**Computed maximum shift of a host atom, outward shift of the neighbours and defect formation energy for a set of point defects in crystals that contain niobium**

With the unnamed code, the maximum shift of a host atom, outward shift of the neighbours and defect formation energy were computed at the PBEsol level for 7 point defects in crystals that contain niobium, which are collected in the following table.

```json
[
  {"crystal": "HfNb3O8", "crystal structure": "R-3m", "defect": "Nb vacancy (site 2 of 2), cell of 35 atoms", "max. shift of a host atom (Å)": 0.242, "mean outward shift of neighbours (Å)": 0.18, "defect formation energy (eV)": 0.53},
  {"crystal": "TaNbAl6", "crystal structure": "Cmmm", "defect": "Nb-on-Ta antisite, cell of 32 atoms", "max. shift of a host atom (Å)": 0.004, "mean outward shift of neighbours (Å)": 0.00, "defect formation energy (eV)": -0.43},
  {"crystal": "Nb2Si3C5", "crystal structure": "Imm2", "defect": "Si vacancy (site 2 of 2), cell of 29 atoms", "max. shift of a host atom (Å)": 0.306, "mean outward shift of neighbours (Å)": 0.30, "defect formation energy (eV)": 2.21},
  {"crystal": "Nb3Sn", "crystal structure": "Pm-3n", "defect": "Sn-on-Nb antisite, cell of 32 atoms", "max. shift of a host atom (Å)": 0.106, "mean outward shift of neighbours (Å)": 0.05, "defect formation energy (eV)": -0.10},
  {"crystal": "HfTa2Nb3N6", "crystal structure": "Amm2", "defect": "Nb-on-Ta antisite (site 2 of 2), cell of 24 atoms", "max. shift of a host atom (Å)": 0.015, "mean outward shift of neighbours (Å)": 0.01, "defect formation energy (eV)": -0.17},
  {"crystal": "HfTa2Nb2C5", "crystal structure": "Cm", "defect": "C vacancy (site 5 of 5), cell of 29 atoms", "max. shift of a host atom (Å)": 0.125, "mean outward shift of neighbours (Å)": 0.08, "defect formation energy (eV)": 0.66},
  {"crystal": "HfTi2NbO8", "crystal structure": "Cm", "defect": "Nb-on-Ti antisite (site 1 of 2), cell of 36 atoms", "max. shift of a host atom (Å)": 0.362, "mean outward shift of neighbours (Å)": 0.07, "defect formation energy (eV)": 1.62}
]
```

In general, a higher defect formation energy goes with a larger maximum shift of a host atom in this table, although the relation does not hold for every pair. One deviation is found for the Si vacancy in Nb2Si3C5 and the Nb-on-Ti antisite in HfTi2NbO8. The defect formation energy is 2.21 eV for the Si vacancy in Nb2Si3C5 and 1.62 eV for the Nb-on-Ti antisite in HfTi2NbO8, while the maximum shift of a host atom is 0.306 Å and 0.362 Å, so the maximum shift of a host atom of the Si vacancy in Nb2Si3C5 is smaller despite its higher defect formation energy. A mean defect formation energy of 0.02 eV is obtained for the 3 crystals that contain tantalum, compared with 1.06 eV for the others. Only neutral defects are included, and their energies are taken relative to the pure elements with which atoms are exchanged.